### Calculated minimum optical phonon frequency, mean nearest-neighbour distance and maximum zone-centre phonon frequency without LO shift of crystals that contain bismuth

For 13 crystals that contain bismuth, the minimum optical phonon frequency, mean nearest-neighbour distance and maximum zone-centre phonon frequency without LO shift were calculated with PBEsol, using GPAW 26.7.0. The values are given in the table below.

| crystal | min. optical phonon at Γ (cm⁻¹) | mean nearest-neighbour distance (Å) | max. phonon at Γ, no LO shift (cm⁻¹) |
|---|---|---|---|
| VFeBi (half-Heusler) | 194 | 2.540 | 255.94 |
| CaAuBi (half-Heusler) | 93 | 2.968 | 179.08 |
| MnBi (NiAs type) | 92 | 2.812 | 221.04 |
| CsBiO3 (cubic perovskite) | 92 | 2.341 | 392.41 |
| CaTlBi (half-Heusler) | 82 | 3.201 | 125.55 |
| Li2ScBiS4 (C2/m) | 78 | 2.621 | 315.37 |
| LiHg2Bi (Heusler) | 60 | 3.139 | 124.51 |
| Na6BiP (P-6m2) | 53 | 2.948 | 214.70 |
| Bi3Sb (R3m) | 49 | 3.038 | 129.36 |
| Al4BiAs3 (P3m1) | 32 | 2.498 | 355.65 |
| CdSiBi2 (I-42d) | 14 | 2.734 | 297.67 |
| BaPd2Bi2 (P4/mmm) | 14 | 2.947 | 167.07 |
| LiTl2BiCl6 (P4/mmm) | -25 | 2.720 | 260.20 |

A larger mean nearest-neighbour distance tends to go with a lower maximum zone-centre phonon frequency without LO shift in this table. CdSiBi2 and VFeBi run against this tendency. Although CdSiBi2 has the larger mean nearest-neighbour distance (2.734 Å, compared with 2.540 Å for VFeBi), its maximum zone-centre phonon frequency without LO shift of 297.67 cm⁻¹ is higher than the 255.94 cm⁻¹ of VFeBi. In this set, the mean nearest-neighbour distance is largest for CaTlBi and smallest for CsBiO3, with values of 3.201 Å and 2.341 Å. Frequencies given with a negative sign are imaginary. A structure for which such a frequency is found is not stable in this form.